Calculated minimum direct gaps for 13 crystals of space group C2/m (r2SCAN+rVV10, VASP). All crystal structures had first been relaxed with r2SCAN+D3(BJ). The column of mean atomic mass was worked out from the formulae, not calculated.

```
crystal      minimum direct gap (eV)  mean atomic mass (u)
Bi2Sb2Te5Se                    0.277                137.85
BiCl                           0.797                122.22
HfPtSe4                        0.639                114.91
ZrHf4Se10                      0.743                106.33
WSeS                           1.637                 98.29
ZrHfSe4                        0.669                 97.60
NbBr4                          1.082                 82.50
Zr2TiSe6                       0.409                 78.24
HfSn2Se2S4                     0.929                 78.01
PtSn2S6                        1.737                 69.43
Ge3As2P                        0.755                 66.45
Ga2SeS                         1.646                 62.62
AlCl3                          5.919                 33.33
```

The largest minimum direct gap in the table is that of AlCl3 (5.919 eV), the smallest that of Bi2Sb2Te5Se (0.277 eV). There is a general tendency here for a larger minimum direct gap to go with a lower mean atomic mass.

Compare BiCl with Zr2TiSe6: BiCl has the larger minimum direct gap (0.797 eV against 0.409 eV) but the higher mean atomic mass (122.22 u against 78.24 u). The same happens with WSeS against Ge3As2P. WSeS shows the larger minimum direct gap, 1.637 eV to 0.755 eV, while its mean atomic mass of 98.29 u is higher than the 66.45 u of Ge3As2P.